Density, density of states near the Fermi level and volume per atom of crystals of space group P-62m

This table presents the density, density of states near the Fermi level and volume per atom of 9 crystals of space group P-62m. The values were computed with PBEsol using the unnamed plane-wave code. Unlike the other columns, the mean atomic mass is determined by the formula alone and was not calculated.

| crystal | density (g/cm³) | DOS within 0.2 eV of the Fermi level (states/eV per atom) | volume per atom (Å³) | mean atomic mass (u) |
|---|---|---|---|---|
| HfO | 13.2 | 0.03 | 12.251 | 97 |
| ZrO | 7.1 | 0.05 | 12.584 | 54 |
| TiO | 5.3 | 0.15 | 10.063 | 32 |
| Ni6Ge2P | 8.6 | 0.22 | 11.337 | 59 |
| ScRuGe | 7.7 | 0.33 | 15.783 | 73 |
| TiIrSi | 10.4 | 0.68 | 14.248 | 89 |
| TiNbSi | 6.0 | 0.83 | 15.525 | 56 |
| Ta6Si2Ge | 13.8 | 0.86 | 16.238 | 135 |
| HfMnGe | 10.9 | 0.87 | 15.486 | 102 |

The extremes of the density in this set are Ta6Si2Ge, at 13.8 g/cm³, and TiO, at 5.3 g/cm³, the former being the highest and the latter the lowest. A higher density is usually accompanied by a higher mean atomic mass in this table. An exception is HfO compared with HfMnGe. Its density is higher: 13.2 g/cm³ versus 10.9 g/cm³. Its mean atomic mass is lower: 97 u versus 102 u. Because each atom of HfMnGe occupies 15.486 Å³, compared with 12.251 Å³ in HfO, HfMnGe is less dense even though its atoms are heavier. Splitting the table into the 3 crystals that contain titanium and the remainder gives mean densities of 7.2 g/cm³ and 10.2 g/cm³, respectively. Replacing one element by its heavier congeners gives TiO 5.3 g/cm³, ZrO 7.1 g/cm³, HfO 13.2 g/cm³, and the density increases each time.